Volume per atom and formation energy in a set of crystals of space group Cm

For 12 crystals of space group Cm, the volume per atom and formation energy were calculated with PBEsol using GPAW 26.7.0, and the results are collected in the table below.

```json
[
  {"crystal": "Si7SnC8", "volume per atom (Å³)": 11.01, "formation energy (eV/atom)": -0.0785},
  {"crystal": "SiGeN2O", "volume per atom (Å³)": 12.93, "formation energy (eV/atom)": -1.1355},
  {"crystal": "HfTiTa2Si8", "volume per atom (Å³)": 14.85, "formation energy (eV/atom)": -0.5037},
  {"crystal": "ZnAl", "volume per atom (Å³)": 15.31, "formation energy (eV/atom)": 0.0236},
  {"crystal": "Mo2As3P", "volume per atom (Å³)": 15.96, "formation energy (eV/atom)": -0.3908},
  {"crystal": "Ge3C", "volume per atom (Å³)": 17.03, "formation energy (eV/atom)": 0.5173},
  {"crystal": "Cu2GeS3", "volume per atom (Å³)": 18.32, "formation energy (eV/atom)": -0.2975},
  {"crystal": "TaNb3Sb2As2", "volume per atom (Å³)": 18.88, "formation energy (eV/atom)": -0.4248},
  {"crystal": "HfSi5Ge6", "volume per atom (Å³)": 20.74, "formation energy (eV/atom)": 0.1105},
  {"crystal": "Al2AsP", "volume per atom (Å³)": 21.70, "formation energy (eV/atom)": -0.5001},
  {"crystal": "Sn2Pb2SeS3", "volume per atom (Å³)": 25.17, "formation energy (eV/atom)": -0.4982},
  {"crystal": "Cd3HgTe4", "volume per atom (Å³)": 34.04, "formation energy (eV/atom)": -0.3201}
]
```

There is no evident trend linking the volume per atom to the formation energy across these entries. Splitting the table, the 4 entries that contain silicon average 14.88 Å³ in volume per atom, compared with 20.80 Å³ for the others.